For 6 films that contain yttrium we calculated the electron affinity, band gap and ionisation energy with LDA in VASP 6.6.1, and the table collects the results. The crystal structures were relaxed beforehand with r2SCAN, and these calculations start from those structures.

```
crystal       crystal structure    film  electron affinity (eV)  band gap (eV)  ionisation energy (eV)
Y2HfO5(001)                Cmcm  16.1 Å                    1.57           3.14                     4.7
YScInN3(010)               Imm2   4.7 Å                    2.77           1.39                     4.2
YOF(100)                 P4/nmm   9.5 Å                    1.53           3.69                     5.2
YAsO4(110)             I4_1/amd  10.0 Å                    4.38           3.51                     7.9
YClO(100)                P4/nmm   3.9 Å                    2.67           4.85                     7.5
Y2Si2O7(010)             P2_1/c  16.2 Å                    2.69           4.06                     6.7
```

In general, a larger band gap comes with a higher ionisation energy in this table, with some exceptions. Y2Si2O7(010) and YAsO4(110) go against the trend. Y2Si2O7(010) has the larger band gap of the two (4.06 eV versus 3.51 eV), but its ionisation energy of 6.7 eV is lower than the 7.9 eV we get for YAsO4(110).